The table below lists the linear thermal expansion coefficient at 300 K, Poisson's ratio, bulk modulus and heat capacity at 300 K of 16 crystals of space group Im-3m, all calculated with PBEsol in Quantum ESPRESSO.

```
crystal   linear thermal expansion at 300 K (×10⁻⁶/K)  Poisson's ratio  bulk modulus (GPa)  isobaric heat capacity at 300 K (J/(K·mol of atoms))
YSc3Ag4                                          14.3            0.334                87.2                                                  25.4
Ta7W                                              6.1            0.354               220.2                                                  25.2
Mg4TlAg3                                         24.2            0.343                64.1                                                  25.2
Mg3CdAg4                                         20.3            0.336                80.0                                                  25.0
Sc4Cu3Ag                                         13.4            0.320                98.6                                                  24.9
Nb7Au                                             7.2            0.334               194.2                                                  24.5
TaW7                                              4.4            0.289               314.1                                                  24.1
Sc3ZrRu4                                          8.1            0.310               169.9                                                  24.1
ScZr3Ru4                                          6.7            0.300               190.8                                                  23.8
Mg4AuRh3                                         12.6            0.295               121.7                                                  23.5
ScTi3Ru4                                          7.1            0.291               214.8                                                  23.3
Al3Ru4Si                                          8.0            0.278               238.2                                                  22.8
Ti3Ru4Si                                          6.6            0.280               248.6                                                  22.8
Al4Rh3Ir                                          8.4            0.297               221.6                                                  22.7
Al4RhIr3                                          8.0            0.292               238.4                                                  22.7
TiRu4Si3                                          7.9            0.280               276.8                                                  22.4
```

In most rows, the linear thermal expansion coefficient at 300 K is smaller when the bulk modulus is higher. This is a tendency rather than a strict rule. A departure from this is found for TiRu4Si3 and Ta7W. Although the bulk modulus of TiRu4Si3 is higher (276.8 GPa versus 220.2 GPa), its linear thermal expansion coefficient at 300 K is larger (7.9 ×10⁻⁶/K versus 6.1 ×10⁻⁶/K). The largest linear thermal expansion coefficient at 300 K in the table belongs to Mg4TlAg3 (24.2 ×10⁻⁶/K). The smallest belongs to TaW7 (4.4 ×10⁻⁶/K).